**A table of formation energy and Fermi velocity for crystals that contain lead**

In this example, GPAW and LDA were used to calculate the formation energy and Fermi velocity for 11 crystals that contain lead, and the results are collected in the table below.

| crystal | structure | formation energy (eV/atom) | mean Fermi velocity (×10⁵ m/s) |
|---|---|---|---|
| YGaPb | half-Heusler | -0.264 | 5.325 |
| CuPbO2 | P4/mmm | -0.925 | 4.679 |
| SiPb3 | P-4m2 | 0.384 | 6.619 |
| YCdPb | half-Heusler | -0.241 | 5.280 |
| PdPb2 | I4/mmm | -0.163 | 8.001 |
| Ge2PbC | P3m1 | 0.560 | 7.097 |
| PbC | R-3m | 1.032 | 7.732 |
| SiGe2Pb | P2 | 0.300 | 9.497 |
| TaPbSe2 | P-6m2 | -0.705 | 5.136 |
| GePbBi2 | R3m | 0.182 | 8.729 |
| RhPb | R-3m | 0.110 | 6.477 |

A quick scan shows that the Fermi velocity ranges from 4.679 ×10⁵ m/s for CuPbO2 up to 9.497 ×10⁵ m/s for SiGe2Pb. As a general pattern, the Fermi velocity tends to be higher where the formation energy is higher. Some crystals may not follow it.

Not every pair follows it. Compare SiPb3 and PdPb2: the formation energy of SiPb3 is 0.384 eV/atom, that of PdPb2 is -0.163 eV/atom, but for the Fermi velocity we find 6.619 ×10⁵ m/s for SiPb3 and 8.001 ×10⁵ m/s for PdPb2, so the Fermi velocity of SiPb3 is lower. On average, the Fermi velocity is 8.441 ×10⁵ m/s for the 3 crystals that contain germanium and 6.156 ×10⁵ m/s for the remaining ones.